### Computed electronic permittivity and band gap for a set of crystals that contain selenium

Listed in the table are the electronic permittivity and band gap of 10 crystals that contain selenium, computed with r2SCAN+D3(BJ)-ATM using the unnamed code. The structures themselves come from an earlier relaxation with r2SCAN, not from the method used for the properties. Do not mistake the mean atomic mass for a computed property, because it comes straight from the formula of each crystal.

```
crystal       structure  mean atomic mass (u)  electronic relative permittivity  band gap (eV)
Na4SeSO8           F222                    24                               2.3          4.638
Na2SeO4            Fddd                    27                               2.4          4.378
Mg2SeS            I-42d                    40                               4.0          3.635
MgZnSeS              Cc                    50                               4.9          2.923
Zn2SeS            I-42d                    60                               5.9          2.241
Li2YSbSe4          P2/m                    68                               8.6          1.371
Ga2TeSeS             Cc                    76                               6.1          2.255
GeSe2             I-42d                    77                               6.5          1.988
Li2YSbTe2Se2       P2/m                    80                               9.5          0.894
Ga2TeSe2         I4_1md                    85                               6.3          2.115
```

A higher electronic permittivity and a smaller band gap tend to go together in these crystals, even if not every crystal fits the pattern. Look at Ga2TeSeS and Zn2SeS to see that the rule is not strict: Ga2TeSeS has a higher electronic permittivity (6.1 against 5.9), but a larger band gap (2.255 eV against 2.241 eV). Averaged over the 3 crystals that contain tellurium, the electronic permittivity is 7.3. For the remaining crystals the average is 4.9.